Minimum direct gaps in crystals of space group R-3m

Calculations with G0W0@PBEsol in VASP give the minimum direct gaps of the 19 crystals of space group R-3m shown in the table. All structures are those obtained by prior relaxation with PBEsol. Unlike the other quantities, the mean atomic mass is taken from the formula rather than calculated.

| crystal | mean atomic mass (u) | minimum direct gap (eV) |
|---|---|---|
| Li2HCl | 12.58 | 6.10 |
| TlBiS2 | 119.37 | 0.53 |
| ScGaN2 | 35.67 | 4.07 |
| MgPbSe2 | 97.36 | 1.50 |
| YAlN2 | 35.98 | 3.08 |
| KPt2S3 | 87.57 | 1.99 |
| ZnSiN2 | 30.37 | 4.09 |
| KYS2 | 48.03 | 4.47 |
| KInS2 | 54.51 | 3.18 |
| SrCaF4 | 33.95 | 10.53 |
| YTlSe2 | 112.81 | 2.62 |
| LiAgF2 | 38.20 | 4.01 |
| BaSnTe2 | 127.81 | 1.77 |
| NaN3 | 16.25 | 7.69 |
| KBiS2 | 78.05 | 2.53 |
| LiAgCl2 | 46.43 | 4.85 |
| SrCdF4 | 46.00 | 7.51 |
| NaPt2S3 | 84.89 | 1.72 |
| CsKCl2 | 60.73 | 7.64 |

SrCaF4 has the largest minimum direct gap in the table, at 10.53 eV, and TlBiS2 the smallest, at 0.53 eV. In most cases the minimum direct gap is smaller where the mean atomic mass is higher. Although the mean atomic mass of CsKCl2 is higher than that of ScGaN2 (60.73 u against 35.67 u), its minimum direct gap is larger (7.64 eV against 4.07 eV). Crystals that contain fluorine, 3 in number, average a minimum direct gap of 7.35 eV, the others 3.61 eV.